For 6 crystals of space group C2/m that contain oxygen I calculated the formation energy, density, volume per atom and minimum direct gap with PBE+D3, using CP2K 2026.2. The results are in the table.

```
crystal,formation energy (eV/atom),density (g/cm³),volume per atom (Å³),minimum direct gap (eV)
Cd2As2O7,-1.1757,5.15,14.3,1.847
Bi4PClO4,-0.7859,8.26,19.4,0.264
Bi4PBrO4,-0.7717,8.46,19.8,0.257
Al2O3,-3.0397,3.57,9.5,4.845
Bi4PIO4,-0.7147,8.54,20.6,0.269
La2LuAlO6,-3.3712,7.43,12.9,3.859
```

The lowest formation energy belonged to La2LuAlO6 (-3.3712 eV/atom) and the highest formation energy to Bi4PIO4 (-0.7147 eV/atom). There was a general tendency for a larger volume per atom to go with a higher formation energy. One exception was La2LuAlO6: its volume per atom was larger than that of Al2O3 (12.9 Å³ against 9.5 Å³), yet its formation energy was lower (-3.3712 eV/atom against -3.0397 eV/atom).